### Table of density, Fermi velocity, volume per atom and density of states near the Fermi level for crystals that contain copper

In the following table you will find 12 crystals that contain copper together with their density, Fermi velocity, volume per atom and density of states near the Fermi level. All of these numbers were calculated with TM in VASP 6.6.1.

```
crystal	structure	density (g/cm³)	mean Fermi velocity (×10⁵ m/s)	volume per atom (Å³)	DOS within 0.2 eV of the Fermi level (states/eV per atom)
CoCu	CsCl type	9.32	3.41	10.9	0.870
CuPdO2	R-3m	7.56	2.88	11.1	0.824
AlCu3	P4/mmm	7.60	9.89	11.9	0.304
Cu3Rh	Cmmm	10.11	3.88	12.1	0.711
AlCuRh2	P4/mmm	9.54	2.75	12.9	0.991
CuRh2	I4/mmm	11.40	3.20	13.1	1.423
AlCuPd2	P4/mmm	9.37	7.07	13.4	0.190
CuPt2	I4/mmm	18.15	3.52	13.8	1.214
CuAg2	I4/mmm	10.31	10.46	15.0	0.283
CuPd2Sn	P4/mmm	10.86	6.82	15.1	0.389
CuAu2	I4/mmm	16.68	10.43	15.2	0.275
Al2Cu	antifluorite	4.20	11.32	15.5	0.280
```

A larger volume per atom usually goes with a higher Fermi velocity here. The tendency does not hold for CuPt2 and AlCu3. The volume per atom of CuPt2 is 13.8 Å³ and that of AlCu3 is 11.9 Å³, but the Fermi velocity of CuPt2, 3.52 ×10⁵ m/s, is lower than the 9.89 ×10⁵ m/s of AlCu3. A further exception is AlCuRh2. Its volume per atom is larger than that of CoCu (12.9 Å³ against 10.9 Å³), yet its Fermi velocity is lower (2.75 ×10⁵ m/s against 3.41 ×10⁵ m/s).